The calculated band gaps of a set of crystals of space group P2_1/c

Using r2SCAN in the unnamed code, we calculated the band gaps of 6 crystals of space group P2_1/c, and the results are collected in the table below. Each structure had first been relaxed with PBEsol, a separate method from that used for the calculations themselves. The figure for mean atomic mass is no product of the calculations: the formula fixes it.

| crystal | mean atomic mass (u) | band gap (eV) |
|---|---|---|
| HfSe2 | 112.1 | 0.756 |
| HfVSe4 | 90.9 | 0.000 |
| ZrSe2 | 83.1 | 0.490 |
| HfVS4 | 59.6 | 0.000 |
| ZrS2 | 51.8 | 0.848 |
| HfVO4 | 48.9 | 0.000 |

There is no obvious pattern linking the band gap to the mean atomic mass in this set. Among the 3 crystals that contain vanadium, the mean band gap comes to 0.000 eV, whereas the other crystals average 0.698 eV.